The table below lists the change in volume per atom, distance to the site's neighbours and maximum gap near the Fermi level of 9 point defects in crystals that contain nitrogen. All values were calculated with PBE in Quantum ESPRESSO 7.5.

```
crystal   crystal structure                      defect  change in volume (%)  mean distance to neighbours (Å)  max. gap near the Fermi level (eV)
BN              zinc blende                    12.5% Zn                 11.16                            1.806                                 3.5
Ca2HN                 P-3m1   C-doped, cell of 36 atoms                  1.43                            2.471                                 0.6
ScAl3N4               Pm-3m                     12.5% O                  1.35                            2.173                                 1.9
Al2InN3                P3m1  Ga-doped, cell of 36 atoms                  0.52                            2.012                                 0.6
Sc5In3N8                 Cm  Cd-doped, cell of 32 atoms                  0.39                            2.396                                 1.0
Sc2InN3              I4/mmm   O-doped, cell of 30 atoms                  0.00                            2.351                                 0.7
Si2PbN4               I-42d  Sb-doped, cell of 28 atoms                 −0.21                            2.009                                 0.6
Ga2InN3              Cmc2_1                      25% Si                 −1.38                            1.837                                 0.5
Al4P3N                P-43m   C-doped, cell of 32 atoms                 −3.33                            1.989                                 0.5
```

- The largest change in volume per atom in this set belongs to BN with 12.5% Zn (11.16 %) and the smallest to C-doped Al4P3N (−3.33 %).
- Crystals with a larger change in volume per atom tend to have a larger maximum gap near the Fermi level as well.
- Compare C-doped Ca2HN with Cd-doped Sc5In3N8: although C-doped Ca2HN has the larger change in volume per atom, 1.43 % as opposed to 0.39 %, its maximum gap near the Fermi level (0.6 eV) is smaller than that of Cd-doped Sc5In3N8 (1.0 eV).
- Another case of this kind involves Ga-doped Al2InN3 and O-doped Sc2InN3. Although Ga-doped Al2InN3 has the larger change in volume per atom of the two, 0.52 % compared with 0.00 %, its maximum gap near the Fermi level of 0.6 eV is smaller than the value of 0.7 eV found for O-doped Sc2InN3.